## Calculated maximum gap near the Fermi level and distance to the site's neighbours for arsenic-doped crystals that contain sulfur

This table records the maximum gap near the Fermi level and distance to the site's neighbours obtained for 10 arsenic-doped crystals that contain sulfur. All values were calculated with r2SCAN in the unnamed plane-wave code.

| crystal | crystal structure | defect | max. gap near the Fermi level (eV) | mean distance to neighbours (Å) |
|---|---|---|---|---|
| ZnCu2GeS4 | Pmn2_1 | As-doped, cell of 32 atoms | 0.73 | 2.3545 |
| Sb4Te4SeS | P1 | As-doped, cell of 30 atoms | 0.49 | 2.7485 |
| ScIn3S6 | R3 | As-doped, cell of 30 atoms | 0.48 | 2.7586 |
| CuInS2 | P-4m2 | As-doped, cell of 32 atoms | 0.27 | 2.4483 |
| NaBiS2 | R-3m | As-doped, cell of 28 atoms | 1.52 | 2.9310 |
| MgCd5S6 | P3m1 | As-doped, cell of 36 atoms | 1.39 | 2.5900 |
| ZnHgS2 | P3m1 | As-doped, cell of 36 atoms | 0.32 | 2.4916 |
| CdCu2GeS4 | Pmn2_1 | As-doped, cell of 32 atoms | 0.68 | 2.4027 |
| Hf2TiSe4S2 | – | As-doped, sheet, cell of 27 atoms | 0.25 | 2.6570 |
| MgS | rock salt | As-doped, cell of 32 atoms | 2.79 | 2.6559 |

Comparing distance to the site's neighbours with maximum gap near the Fermi level for these crystals gave no clear tendency in either direction. The largest distance to the site's neighbours was found for As-doped NaBiS2, at 2.9310 Å. The smallest distance to the site's neighbours belonged to As-doped ZnCu2GeS4, at 2.3545 Å. The distance to the site's neighbours of As-doped Hf2TiSe4S2 (2.6570 Å) was close to that of As-doped MgS (2.6559 Å). Their maximum gap near the Fermi level, however, was clearly different, at 0.25 eV and 2.79 eV.